## Formation energy, density and mean nearest-neighbour distance of crystals that contain boron

We calculate the formation energy, density and mean nearest-neighbour distance of 6 crystals that contain boron with SevenNet-l3i5, using SevenNet, and collect the results in the table below.

| crystal | structure | formation energy (eV/atom) | density (g/cm³) | mean nearest-neighbour distance (Å) |
|---|---|---|---|---|
| TiTaB2 | R-3m | -0.5787 | 8.744 | 2.2756 |
| AlBN2 | Cm | -1.0615 | 2.975 | 1.5960 |
| InBN2 | R3m | 0.1146 | 5.933 | 1.7062 |
| LiSiBO4 | I-4 | -2.5733 | 2.671 | 1.5860 |
| Al2BSb2As | P3m1 | 0.1603 | 4.414 | 2.4658 |
| BP | rock salt | 0.7673 | 3.255 | 2.2006 |

The mean nearest-neighbour distance mostly increases along with the formation energy: a higher formation energy usually comes with a larger mean nearest-neighbour distance. InBN2 departs from this trend: its formation energy is higher than that of TiTaB2 (0.1146 eV/atom against -0.5787 eV/atom), yet its mean nearest-neighbour distance is smaller (1.7062 Å against 2.2756 Å). Of all crystals listed, Al2BSb2As shows the largest mean nearest-neighbour distance, at 2.4658 Å, while LiSiBO4 shows the smallest, at 1.5860 Å.